## Computed lattice parameter a and density for crystals of space group R32 that contain oxygen

This table collects PBEsol results for the lattice parameter a and density of 11 crystals of space group R32 that contain oxygen. I performed the calculations with CP2K 2026.2. Unlike the other columns, the mean atomic mass requires no calculation and is derived from the formula alone.

| crystal | mean atomic mass (u) | a (Å) | density (g/cm³) |
|---|---|---|---|
| ScGaO3 | 33 | 5.17 | 5.0 |
| LaScAl2O6 | 33 | 5.27 | 5.4 |
| LaLuAl2O6 | 46 | 5.32 | 7.3 |
| BaTiAl2O6 | 34 | 5.32 | 5.1 |
| ZnSnO3 | 46 | 5.33 | 6.6 |
| LaYAl2O6 | 38 | 5.33 | 5.9 |
| BaHfAl2O6 | 47 | 5.36 | 7.1 |
| BaZrAl2O6 | 38 | 5.38 | 5.7 |
| BaAl2SnO6 | 41 | 5.39 | 6.0 |
| CdSnO3 | 56 | 5.64 | 6.9 |
| KLiBi2O6 | 56 | 5.85 | 6.5 |

KLiBi2O6 shows the largest lattice parameter a in the table, 5.85 Å, while ScGaO3 shows the smallest, 5.17 Å. Crystals with a larger lattice parameter a tend to have a higher mean atomic mass as well. An exception is found for BaZrAl2O6 and LaLuAl2O6: the lattice parameter a of BaZrAl2O6 is larger (5.38 Å against 5.32 Å), yet its mean atomic mass is lower (38 u against 46 u). The lattice parameter a neither rises nor falls steadily in the series BaTiAl2O6 5.32 Å, BaZrAl2O6 5.38 Å, BaHfAl2O6 5.36 Å.